The elastic constant C11 and shear modulus of 16 crystals of space group Fm-3m were calculated with EAM, using LAMMPS, and are given in the table.

```json
[
  {"crystal": "Cu7Pd", "C11 (GPa)": 145.8, "shear modulus (GPa)": 35.22},
  {"crystal": "AlPd7", "C11 (GPa)": 209.0, "shear modulus (GPa)": 45.72},
  {"crystal": "Mg7Ti", "C11 (GPa)": 61.2, "shear modulus (GPa)": 20.53},
  {"crystal": "FeW3", "C11 (GPa)": 394.7, "shear modulus (GPa)": 125.64},
  {"crystal": "Fe7Cu", "C11 (GPa)": 115.0, "shear modulus (GPa)": 29.63},
  {"crystal": "Pd7W", "C11 (GPa)": 192.8, "shear modulus (GPa)": 39.80},
  {"crystal": "FeNi7", "C11 (GPa)": 223.7, "shear modulus (GPa)": 78.10},
  {"crystal": "NiMo3", "C11 (GPa)": 312.2, "shear modulus (GPa)": 96.66},
  {"crystal": "Al7Ag", "C11 (GPa)": 116.6, "shear modulus (GPa)": 26.65},
  {"crystal": "Au7Pt", "C11 (GPa)": 187.3, "shear modulus (GPa)": 28.35},
  {"crystal": "CoNi6Pt", "C11 (GPa)": 253.9, "shear modulus (GPa)": 76.13},
  {"crystal": "Al7Pt", "C11 (GPa)": 147.1, "shear modulus (GPa)": 43.31},
  {"crystal": "FeCo6Pt", "C11 (GPa)": 203.8, "shear modulus (GPa)": 51.66},
  {"crystal": "Au7Pd", "C11 (GPa)": 192.4, "shear modulus (GPa)": 30.49},
  {"crystal": "Mg7Ta", "C11 (GPa)": 64.6, "shear modulus (GPa)": 21.98},
  {"crystal": "AuPt7", "C11 (GPa)": 316.8, "shear modulus (GPa)": 52.41}
]
```

The highest elastic constant C11 belongs to FeW3 (394.7 GPa), the lowest elastic constant C11 to Mg7Ti (61.2 GPa). Elastic constant C11 tends to be higher where shear modulus is higher. Cu7Pd and Au7Pt go against this: Cu7Pd has the higher shear modulus (35.22 GPa against 28.35 GPa) but the lower elastic constant C11 (145.8 GPa against 187.3 GPa). Elastic constant C11 averages 263.3 GPa over the 3 crystals that contain nickel and 180.5 GPa over the remaining ones.